## A table of mean nearest-neighbour distance, elastic constant C44, shear modulus and density for crystals that contain scandium

Calculations with PET-OMat-S in UPET supply the mean nearest-neighbour distance, elastic constant C44, shear modulus and density of 16 crystals that contain scandium, which the following table sets side by side.

```
crystal	structure	mean nearest-neighbour distance (Å)	C44 (GPa)	shear modulus (GPa)	density (g/cm³)
Sc5In2N7	I4/mmm	2.253	130.6	123.70	5.5
Y2Sc3N5	I4/mmm	2.256	135.1	130.82	4.9
ScNi3	Cu3Au type	2.617	90.3	66.86	7.2
Sc7GaN8	R-3m	2.239	103.2	121.91	4.6
ScTaPd6	P4/mmm	2.781	101.7	83.44	11.4
YSc2GaN4	I4/mmm	2.196	112.7	108.38	5.2
Y3Sc3AlN7	R3m	2.292	115.8	113.46	5.0
Sc3GeSn	Pm-3m	2.720	19.4	37.08	4.3
Sc2AlAg5	R-3m	2.834	18.6	18.91	7.4
ScNbFe4	P-6m2	2.556	52.5	61.78	7.4
ScZrIr4	F-43m	2.768	127.0	105.65	14.8
ErScGaAu	F-43m	3.023	23.6	20.99	9.4
Sc2AlGa2N5	R3m	2.150	87.7	106.41	5.3
Sc3HfRu8	R3m	2.730	43.0	49.78	9.5
ScSb	rock salt	2.947	19.9	31.73	5.4
ScIn5N6	P-4m2	2.168	72.0	52.21	6.1
```

Where the shear modulus is higher, the elastic constant C44 tends to be higher too. Compare Sc7GaN8 with ScZrIr4. The shear modulus is higher for Sc7GaN8, 121.91 GPa against 105.65 GPa, and still the elastic constant C44 of Sc7GaN8 is lower: 103.2 GPa against 127.0 GPa. Another exception involves Sc3GeSn and ErScGaAu. The shear modulus of Sc3GeSn is higher, at 37.08 GPa compared with 20.99 GPa, but its elastic constant C44 is lower: 19.4 GPa versus 23.6 GPa. On average, the elastic constant C44 comes to 108.2 GPa for the 7 crystals that contain nitrogen and to 55.1 GPa for the rest.